## Calculated Debye temperatures of crystals of space group P2/m

This exercise uses 12 crystals of space group P2/m. Their Debye temperatures come from calculations with PET-OMat-S in UPET 0.3.1. Note the mean atomic mass column. It is taken from the formula, not from the calculations.

| crystal | mean atomic mass (u) | elastic Debye temperature (K) |
|---|---|---|
| InCuAu2Sn4 | 131 | 121.6 |
| Ni4Hg3Sn3 | 119 | 220.9 |
| CdGeSn4Se3S3 | 83 | 232.8 |
| NiPdIrRuSi8 | 57 | 310.8 |
| NaNbCrS4 | 42 | 314.9 |
| CoNiIrRuSi8 | 53 | 344.3 |
| Sc4FeCo3Rh4 | 69 | 358.9 |
| Ni3Cu3Ir2 | 94 | 384.4 |
| Co2NiRuSi8 | 42 | 434.6 |
| Mn2FeNi | 56 | 483.2 |
| FeSeS | 56 | 540.9 |
| Sc2AlGa3N6 | 34 | 676.4 |

Sc2AlGa3N6 has the highest Debye temperature in the table, 676.4 K. The lowest Debye temperature belongs to InCuAu2Sn4, with 121.6 K. Crystals with a higher mean atomic mass mostly have a lower Debye temperature. The trend has exceptions. One is Ni3Cu3Ir2. Its mean atomic mass is 94 u, above the 57 u of NiPdIrRuSi8. But its Debye temperature, 384.4 K, is higher than the 310.8 K of NiPdIrRuSi8. The tendency fails for Mn2FeNi and NaNbCrS4 too. For Mn2FeNi, the mean atomic mass is 56 u. For NaNbCrS4, it is 42 u. So Mn2FeNi has the higher mean atomic mass. But the Debye temperature of Mn2FeNi is 483.2 K, and that of NaNbCrS4 is 314.9 K. The Debye temperature of Mn2FeNi is therefore higher. On average, the Debye temperature is 191.8 K for the crystals that contain tin, of which there are 3. It is 427.6 K for the rest.